### A table of mean nearest-neighbour distance and band gap for crystals that contain lithium

The table below lists the mean nearest-neighbour distance and band gap of 14 crystals that contain lithium, calculated with MS2 in GPAW 26.7.0.

| crystal | structure | mean nearest-neighbour distance (Å) | band gap (eV) |
|---|---|---|---|
| LiCl | wurtzite | 2.358 | 6.751 |
| LiLuO2 | I4_1/amd | 2.191 | 4.175 |
| LiGaO2 | R-3m | 2.049 | 4.163 |
| Li2Te | antifluorite | 2.805 | 2.847 |
| NaLi2P | Heusler | 2.682 | 1.922 |
| NaLi2As | Heusler | 2.759 | 1.503 |
| BaLiAs | P-6m2 | 2.895 | 0.827 |
| Li2SnTe3 | Imm2 | 2.726 | 0.736 |
| LiInSi | half-Heusler | 2.692 | 0.307 |
| Li2GeTe3 | Imm2 | 2.614 | 0.192 |
| LiAu | CsCl type | 2.658 | 0.000 |
| LiO | rock salt | 2.022 | 0.000 |
| LiAl2 | fluorite | 2.568 | 0.000 |
| Li2GaIr | F-43m | 2.569 | 0.000 |

In this table, band gap and mean nearest-neighbour distance show no clear relation.